The 7 crystals of space group Cm that contain boron in the table are listed with their minimum optical phonon frequency, maximum zone-centre phonon frequency without LO shift and bulk modulus. These were obtained from calculations with MACE-MPA-0 in MACE.

```
crystal      min. optical phonon at Γ (cm⁻¹)  max. phonon at Γ, no LO shift (cm⁻¹)  bulk modulus (GPa)
Fe3NiB4                               133.41                                684.90               232.6
FePdB                                  78.66                                495.85               211.7
ScBP2                                  85.48                                875.75                75.5
FeNiB                                 107.56                                520.11               226.8
Al2B3P3N2                             100.36                                702.34                87.5
AlIn2BSbAs3                            42.46                                438.74                54.4
FePtB                                  59.96                                566.52               198.2
```

The highest minimum optical phonon frequency belongs to Fe3NiB4 (133.41 cm⁻¹), the lowest minimum optical phonon frequency to AlIn2BSbAs3 (42.46 cm⁻¹). Crystals with a higher minimum optical phonon frequency mostly have a higher bulk modulus as well.

Compare ScBP2 with FePtB: the minimum optical phonon frequency is 85.48 cm⁻¹ and 59.96 cm⁻¹, so ScBP2 has the higher minimum optical phonon frequency. The bulk modulus of ScBP2 (75.5 GPa) is nevertheless lower than that of FePtB (198.2 GPa). Another counterexample: the minimum optical phonon frequency is higher for Al2B3P3N2 (100.36 cm⁻¹) than for FePdB (78.66 cm⁻¹), whereas the bulk modulus is lower for Al2B3P3N2 (87.5 GPa) than for FePdB (211.7 GPa). The values FeNiB 107.56 cm⁻¹, FePdB 78.66 cm⁻¹, FePtB 59.96 cm⁻¹ show the minimum optical phonon frequency falling at every step down the group.